The band gaps of 14 crystals of space group C222 were computed with PBE0 in the unnamed plane-wave code. The table collects the results. All structures were first relaxed with PBEsol. The column for mean atomic mass is derived from the formula alone.

```
crystal	mean atomic mass (u)	band gap (eV)
ZrSi2O6	27.04	7.5
HfSi2O6	36.74	7.4
Si2GeO6	24.98	7.3
TiSi2O6	22.23	6.8
TiGe2O6	32.12	6.7
Si4GeSnO12	27.54	6.3
Ge2CO6	28.14	6.2
Si2SnO6	30.10	5.9
Zr2HfTiO8	44.73	5.4
Ge2SnO6	40.00	5.1
LaScTa2O8	56.15	4.7
AlGaInP3	50.74	2.9
W2MoSi6	70.24	0.9
W2MoGe6	99.93	0.0
```

ZrSi2O6 has the largest band gap, at 7.5 eV, and W2MoGe6 the smallest, at 0.0 eV. Where the band gap is larger, the mean atomic mass is usually lower.

HfSi2O6 and Si4GeSnO12 go against this tendency. The band gap of HfSi2O6 is larger (7.4 eV against 6.3 eV), yet its mean atomic mass is higher (36.74 u against 27.54 u). The band gap shows no steady trend down the group (TiSi2O6 6.8 eV, ZrSi2O6 7.5 eV, HfSi2O6 7.4 eV).